### Elastic constant C13 and elastic constant C44 of crystals of space group P6_3/mmc

For 14 crystals of space group P6_3/mmc we calculated the elastic constant C13 and elastic constant C44 with MACE-MPA-0 in MACE 0.3.16, and the table collects those values. Unlike the other values, the mean atomic mass doesn't come from a calculation. The formula fixes it.

| crystal | C13 (GPa) | C44 (GPa) | mean atomic mass (u) |
|---|---|---|---|
| TaB2 | 200.1 | 241.5 | 67.52 |
| Hf4AlN3 | 138.0 | 131.0 | 97.87 |
| Ti4Al3C6 | 122.3 | 143.1 | 26.50 |
| GaInO3 | 110.6 | 88.5 | 46.51 |
| Ta2Ga | 96.2 | 50.0 | 143.87 |
| Hf2AlC | 86.7 | 97.9 | 98.99 |
| LaZnPt2 | 86.2 | 27.9 | 148.61 |
| AlCuO2 | 85.5 | 37.2 | 30.63 |
| EuPdSb | 46.0 | 25.6 | 126.71 |
| GaInS3 | 45.9 | 33.1 | 56.14 |
| GaCuS2 | 43.6 | 7.7 | 49.35 |
| GaInSe3 | 30.8 | 19.3 | 84.29 |
| ScInSe3 | 24.6 | 18.6 | 79.34 |
| Zr2CrN | 20.0 | 29.9 | 62.11 |

Among these crystals, TaB2 has the highest elastic constant C44, 241.5 GPa, while GaCuS2 has the lowest, 7.7 GPa. If you sort by elastic constant C13, you'll see that the elastic constant C44 mostly goes up along with it, so a higher elastic constant C13 tends to come with a higher elastic constant C44. If you compare GaCuS2 with Zr2CrN, it goes against the trend. GaCuS2 has the higher elastic constant C13 (43.6 GPa against 20.0 GPa), and still its elastic constant C44 (7.7 GPa) is lower than that of Zr2CrN (29.9 GPa). There is another exception in LaZnPt2 and GaInS3. Of the two, LaZnPt2 has the higher elastic constant C13, 86.2 GPa against 45.9 GPa, yet its elastic constant C44 is lower than that of GaInS3: 27.9 GPa compared with 33.1 GPa. In the series GaInO3 88.5 GPa, GaInS3 33.1 GPa, GaInSe3 19.3 GPa, one element is swapped for the next one down its group, and the elastic constant C44 decreases at each step.